For 8 arsenic-doped crystals, the substitution energy and change in volume per atom listed here were calculated with LDA, using CP2K.

```
crystal   crystal structure                                                                defect  substitution energy (eV)  change in volume (%)
GeSn                   Imm2                                            As-doped, cell of 30 atoms                       0.2                   0.6
Si2Ge5Sn               P3m1                                            As-doped, cell of 32 atoms                       0.3                   0.6
Si5C3                    Pm                                            As-doped, cell of 32 atoms                       0.8                   0.1
MoSnSe4               P-6m2                                            As-doped, cell of 24 atoms                       0.9                  -2.0
Cd2TeSe                P3m1                                            As-doped, cell of 36 atoms                       1.6                  -0.4
MoSeS                 P-3m1                                            As-doped, cell of 36 atoms                       1.9                  -0.2
TiSnS4                P-3m1  As-doped, −1.2% biaxial strain in the (0001) plane, cell of 24 atoms                       2.0                  -1.8
Zr2SeS3                P3m1                                            As-doped, cell of 24 atoms                       2.2                   1.3
```

Of the crystals listed, As-doped Zr2SeS3 has the largest change in volume per atom, 1.3 %, and As-doped MoSnSe4 the smallest, -2.0 %. Here the change in volume per atom and the substitution energy appear to vary independently of each other.

All defects considered here are neutral, with energies given for atoms exchanged with the pure elements.